## Crystals that contain arsenic: minimum direct gaps

For 11 crystals that contain arsenic we have calculated the minimum direct gaps with SCAN, using VASP, and the results are collected in the following table. The geometry of each crystal comes from an earlier relaxation with PBE, which is a different method from the one used here. The mean atomic mass in the table is not a result of the calculations. It follows directly from the formula.

<table>
<tr><th>crystal</th><th>mean atomic mass (u)</th><th>minimum direct gap (eV)</th></tr>
<tr><td>AlInSbAs (Pmm2)</td><td>85</td><td>0.2</td></tr>
<tr><td>GaSb3As4 (R3m)</td><td>92</td><td>0.4</td></tr>
<tr><td>In5AsP4 (Imm2)</td><td>77</td><td>0.5</td></tr>
<tr><td>AlInAs2 (R3m)</td><td>73</td><td>0.7</td></tr>
<tr><td>AlGa4As5 (I-4)</td><td>68</td><td>0.7</td></tr>
<tr><td>Al2InAs3 (P3m1)</td><td>66</td><td>1.0</td></tr>
<tr><td>Al4SbAs3 (P-43m)</td><td>57</td><td>1.0</td></tr>
<tr><td>AlIn3AsP3 (Pm)</td><td>67</td><td>1.1</td></tr>
<tr><td>Al2In4AsP5 (Pm)</td><td>62</td><td>1.2</td></tr>
<tr><td>GaAlAs2 (P-4m2)</td><td>62</td><td>1.2</td></tr>
<tr><td>Al3AsP2 (P3m1)</td><td>36</td><td>2.2</td></tr>
</table>

Of all the crystals in the table, Al3AsP2 has the largest minimum direct gap, 2.2 eV, and AlInSbAs the smallest, 0.2 eV. As a broad tendency, the crystals with the higher mean atomic mass are those with the smaller minimum direct gap, but the tendency admits exceptions.

AlIn3AsP3 is an exception: its mean atomic mass is higher than that of Al4SbAs3 (67 u against 57 u), yet its minimum direct gap is larger, 1.1 eV against 1.0 eV. Averaged over the 3 crystals that contain antimony, the minimum direct gap comes to 0.5 eV, compared with 1.1 eV for the rest.